## Volume per atom and density across crystals that contain oxygen

Here we have 14 crystals that contain oxygen, and the table gives their volume per atom and density as we calculate them with PBE in VASP. Unlike the other columns, the mean atomic mass follows from the formula rather than from the calculations.

| crystal | structure | volume per atom (Å³) | density (g/cm³) | mean atomic mass (u) |
|---|---|---|---|---|
| Ga2InO | P4/mmm | 23.9 | 4.70 | 68 |
| Sn2Bi3O3 | R32 | 22.9 | 8.28 | 114 |
| TeO2 | P4_12_12 | 15.7 | 5.63 | 53 |
| V2O3 | R-3c | 9.8 | 5.11 | 30 |
| As2CO3 | P-4m2 | 10.4 | 5.57 | 35 |
| La2O3 | Pm-3m | 19.1 | 5.65 | 65 |
| ZrO2 | Pca2_1 | 11.6 | 5.88 | 41 |
| TaBiO | P3m1 | 19.9 | 11.29 | 135 |
| La2O | P4/mbm | 27.6 | 5.89 | 98 |
| Cd5O2 | R-3m | 19.9 | 7.09 | 85 |
| Al4O | Cmmm | 15.8 | 2.61 | 25 |
| Bi6O | P4/mmm | 27.6 | 10.91 | 181 |
| RhO2 | fluorite | 9.9 | 7.57 | 45 |
| LiNbO3 | P6/mmm | 16.7 | 2.93 | 30 |

If we compare any two crystals, the one with the higher density most often has the higher mean atomic mass as well. Take ZrO2 and Ga2InO. The density of ZrO2 is higher, 5.88 g/cm³ against 4.70 g/cm³, but its mean atomic mass, 41 u, is lower than that of Ga2InO, 68 u. The volume per atom settles it: 23.9 Å³ for Ga2InO and 11.6 Å³ for ZrO2. Density divides the mean atomic mass by that volume, so even with heavier atoms, Ga2InO ends up the less dense of the two. We get a mean density of 10.16 g/cm³ for the 3 crystals that contain bismuth and 5.33 g/cm³ for all the others. The density runs from 2.61 g/cm³ for Al4O up to 11.29 g/cm³ for TaBiO.